# Calculated work function and density of states near the Fermi level of films that contain copper

The following table contains work function and density of states near the Fermi level for 7 films that contain copper. The values were calculated with SIESTA at the vdW-DF-cx level.

| crystal | crystal structure | film | work function (eV) | DOS within 0.2 eV of the Fermi level (states/eV per atom) |
|---|---|---|---|---|
| CuIr(11-20) | R-3m | 8.0 Å | 4.59 | 1.214 |
| Ti5Co2Cu3(100) | – | 8 Å, Co at the surface | 3.27 | 1.121 |
| Ti5Cu3Ag2(100) | – | 8 Å, Ag at the surface | 3.35 | 1.040 |
| TiCu(100) | – | 8 Å, Cu at the surface | 3.08 | 0.968 |
| Ti5Al2Cu3(100) | – | 8 Å, Al at the surface | 3.47 | 0.900 |
| InCuO2(11-20) | R3m | 5.2 Å | 4.57 | 0.781 |
| CuAg(11-20) | R-3m | 5.5 Å | 4.12 | 0.340 |

The largest work function in the table is found for CuIr(11-20) (4.59 eV), the smallest for TiCu(100) (3.08 eV). No systematic connection is found between the density of states near the Fermi level and the work function of the crystals listed. Averaged over the 4 crystals that contain titanium, the work function is 3.29 eV. For the other crystals the average is 4.43 eV.